Table of substitution energy, distance to the site's neighbours, maximum gap near the Fermi level and change in volume per atom for nitrogen-doped crystals

For 8 nitrogen-doped crystals, substitution energy, distance to the site's neighbours, maximum gap near the Fermi level and change in volume per atom were computed with HSE06, using the unnamed plane-wave code, and are collected below.

| crystal | crystal structure | defect | substitution energy (eV) | mean distance to neighbours (Å) | max. gap near the Fermi level (eV) | change in volume (%) |
|---|---|---|---|---|---|---|
| TiFe4Si3 | P4/mmm | N-doped, cell of 32 atoms | 3.8 | 2.31 | 0.7 | 1.127 |
| Na3InP2O8 | C2/m | N-doped, cell of 42 atoms | 5.1 | 1.65 | 2.8 | 0.802 |
| SrRuTeO6 | P312 | N-doped, cell of 27 atoms | 3.7 | 1.91 | 1.7 | 0.492 |
| HgS | zinc blende | N-doped, cell of 32 atoms | 4.4 | 2.18 | 0.3 | −2.885 |
| Cu3AsS4 | Pmn2_1 | N-doped, cell of 32 atoms | 2.7 | 1.93 | 1.1 | −3.154 |
| ZnSnP2 | I-42d | N-doped, cell of 32 atoms | 1.5 | 2.14 | 1.2 | −3.173 |
| CdGeP2 | I-42d | N-doped, cell of 32 atoms | 1.3 | 2.15 | 1.3 | −3.231 |
| AgSbS | Pnma | N-doped, cell of 24 atoms | 3.5 | 2.15 | 0.4 | −3.708 |

Sorting by maximum gap near the Fermi level roughly reverses the order by distance to the site's neighbours, with a larger maximum gap near the Fermi level usually meaning a smaller distance to the site's neighbours. Compared with N-doped Cu3AsS4, N-doped CdGeP2 has a larger maximum gap near the Fermi level, 1.3 eV against 1.1 eV, and nevertheless a larger distance to the site's neighbours, 2.15 Å against 1.93 Å. Looking down the maximum gap near the Fermi level column, the values run from 0.3 eV for N-doped HgS to 2.8 eV for N-doped Na3InP2O8.

For the defect energies, atoms are exchanged with the pure elements and the defects are neutral.